Mean nearest-neighbour distance and work function in films that contain germanium, computed values

This table holds the mean nearest-neighbour distance and work function of 7 films that contain germanium. The numbers come from PBEsol calculations run in GPAW.

| crystal | crystal structure | film | mean nearest-neighbour distance (Å) | work function (eV) |
|---|---|---|---|---|
| RuGe(110) | CsCl type | 12.7 Å | 2.55 | 4.945 |
| Co3Ge2(11-20) | P-6m2 | 5.8 Å | 2.35 | 4.901 |
| Mn3Ge(110) | Fm-3m | 8.0 Å | 2.42 | 4.685 |
| Si2GeC(110) | I-42d | 7.0 Å | 1.99 | 4.644 |
| CoGe(001) | P2_13 | 9.1 Å | 2.34 | 4.565 |
| W3Si4Ge2(001) | C2/m | 9.0 Å | 2.54 | 4.197 |
| Ta3Ga2Si3Ge(001) | – | 13 Å, Ga at the surface | 2.60 | 4.119 |

RuGe(110) has the largest work function in the table, with 4.945 eV. Ta3Ga2Si3Ge(001) has the smallest work function, with 4.119 eV. Knowing the work function of a crystal in this table does not help you guess its mean nearest-neighbour distance. Take the 3 crystals that contain silicon. On average, their work function is 4.320 eV. The other crystals average 4.774 eV.